## Computed Poisson's ratio and Debye temperature for crystals that contain nickel

Listed below are 8 crystals that contain nickel together with their Poisson's ratio and Debye temperature. These values were obtained from PET-OMat-S calculations in UPET 0.3.1.

```json
[
  {"crystal": "Al5Fe2Ni3 (C2/m)", "Poisson's ratio": 0.2862, "elastic Debye temperature (K)": 543.3},
  {"crystal": "Fe3Co4Ni5 (Pmm2)", "Poisson's ratio": 0.2853, "elastic Debye temperature (K)": 476.1},
  {"crystal": "Al2NiCu (P4/mmm)", "Poisson's ratio": 0.3208, "elastic Debye temperature (K)": 444.1},
  {"crystal": "Fe2Ni3 (C2/m)", "Poisson's ratio": 0.2969, "elastic Debye temperature (K)": 437.1},
  {"crystal": "ZrNi6Si3Ge3 (P-6m2)", "Poisson's ratio": 0.3035, "elastic Debye temperature (K)": 435.3},
  {"crystal": "Al8CoNi3 (Pm-3m)", "Poisson's ratio": 0.3359, "elastic Debye temperature (K)": 418.9},
  {"crystal": "TaNiSi2 (Pmn2_1)", "Poisson's ratio": 0.3672, "elastic Debye temperature (K)": 336.7},
  {"crystal": "GaNi2Sb (Pmn2_1)", "Poisson's ratio": 0.3444, "elastic Debye temperature (K)": 272.2}
]
```

The Poisson's ratio ranges from 0.2853 for Fe3Co4Ni5 to 0.3672 for TaNiSi2. The Debye temperature tends to decrease as the Poisson's ratio increases. Crystals whose Poisson's ratio is higher mostly show a lower Debye temperature. One exception is Al5Fe2Ni3, compared with Fe3Co4Ni5. Although the Poisson's ratio of Al5Fe2Ni3 is higher (0.2862 against 0.2853), its Debye temperature (543.3 K) is higher than that of Fe3Co4Ni5 (476.1 K). For the 3 crystals in the table that contain iron, the mean Poisson's ratio amounts to 0.2895. The remaining crystals average 0.3344.